## Calculated change in volume per atom and distance to the site's neighbours of point defects in crystals that contain mercury

This table contains change in volume per atom and distance to the site's neighbours of 11 point defects in crystals that contain mercury, computed at the PBEsol level with the unnamed plane-wave code.

```
crystal,crystal structure,defect,change in volume (%),mean distance to neighbours (Å)
Cu2HgSnTe4,I-42m,25% Pb,9.4,3.0715
HgS,zinc blende,"Pb-doped, cell of 32 atoms",1.9,2.7863
Ga2HgSe4,I-4,5% Bi,1.6,2.7444
Zn2HgTe2Se,Cm,"Al-doped, +4.5% biaxial strain in the (10-10) plane, cell of 24 atoms",-0.6,2.5550
Cd2HgS3,Imm2,"In-doped, −0.75% biaxial strain in the (001) plane, cell of 30 atoms",0.9,2.5005
Zn2CdHgTe2Se2,Pm,25% Sb,1.4,2.9451
Hg5Te2Se2S,Cm,"Bi-doped, cell of 30 atoms",2.2,2.8897
ZnHgSn2Sb4,I-4,"In-doped, cell of 32 atoms",-0.4,2.8139
Zn4Hg3Te5Se2,R3m,"Al-doped, cell of 42 atoms",1.2,2.6626
Zn5HgTe5Se,P3m1,"Ga-doped, cell of 36 atoms",1.0,2.7002
MgHgTeSe,R3m,"P-doped, cell of 28 atoms",-1.3,2.4738
```

The largest change in volume per atom in the table is found for Cu2HgSnTe4 with 25% Pb (9.4 %), the smallest for P-doped MgHgTeSe (-1.3 %). Crystals with a larger distance to the site's neighbours mostly have a larger change in volume per atom as well. Not all crystals follow this pattern. For In-doped ZnHgSn2Sb4, the distance to the site's neighbours is 2.8139 Å and thus larger than the 2.6626 Å of Al-doped Zn4Hg3Te5Se2, while the change in volume per atom of In-doped ZnHgSn2Sb4 (-0.4 %) is smaller than that of Al-doped Zn4Hg3Te5Se2 (1.2 %).